Calculations with r2SCAN in the unnamed code provided the densities of 13 crystals of space group Cmmm, which are presented in the following table. The mean atomic mass requires no calculation of the kind reported here, since it is fixed by the chemical formula.

| crystal | mean atomic mass (u) | density (g/cm³) |
|---|---|---|
| HfMo | 137 | 12.53 |
| Ge | 73 | 6.45 |
| AlNi | 43 | 6.06 |
| CaCd3F8 | 44 | 5.58 |
| Mg3CdTe4 | 87 | 5.38 |
| Si3SnO8 | 28 | 5.21 |
| SrTiO3 | 37 | 5.07 |
| AlV | 39 | 4.61 |
| Ti3SiO8 | 25 | 4.27 |
| TiSi3 | 33 | 3.90 |
| BaCa3F8 | 34 | 3.79 |
| C | 12 | 3.46 |
| Ca3MgF8 | 25 | 3.27 |

With a density of 12.53 g/cm³, HfMo stands at the top of the set. Ca3MgF8 stands at the bottom, with 3.27 g/cm³. On the whole, a higher mean atomic mass is accompanied by a higher density. An exception is Mg3CdTe4. Its mean atomic mass (87 u) is higher than that of AlNi (43 u), yet its density, 5.38 g/cm³, is lower than the 6.06 g/cm³ of AlNi. The heavier atoms of Mg3CdTe4 are offset by the volume they occupy, 26.86 Å³ per atom against 11.74 Å³ for AlNi. For this reason Mg3CdTe4 is the less dense crystal.